The table below gives the electron affinity and band gap for 14 films that contain hydrogen. All numbers come from HSE06 calculations run in VASP 6.6.1. A relaxation with PBEsol was done first. The calculations here use the resulting structures.

```
crystal	crystal structure	film	electron affinity (eV)	band gap (eV)
CuH(11-20)	wurtzite	8.5 Å	3.483	1.8
LiTeH(110)	Pmc2_1	11.2 Å	2.270	3.3
SrCaH4(010)	–	14 Å, H at the surface	0.999	3.5
Cs2PtH2Br4(110)	–	8 Å, H at the surface	2.610	3.7
Rb2CaH3F(001)	–	15 Å, F at the surface	0.715	3.7
Rb2CaH4(001)	–	15 Å, H at the surface	0.724	4.0
KHS(010)	P2_1/m	9.7 Å	1.478	4.2
Sr2Ca2H7Br(010)	–	14 Å, Br at the surface	2.237	4.2
MgH2(100)	rutile	6.7 Å	2.392	4.3
CaH2(010)	Pnma	3.5 Å	1.260	4.5
Rb2CaH3Cl(001)	–	15 Å, Cl at the surface	1.132	4.8
Rb2CaH3Br(001)	–	15 Å, Br at the surface	1.800	4.8
Cs3H3Br2F4(100)	–	9 Å, Br at the surface	1.841	5.3
CsHClF(010)	Ima2	10.3 Å	1.305	6.3
```

There is no obvious pattern linking the electron affinity to the band gap in these data.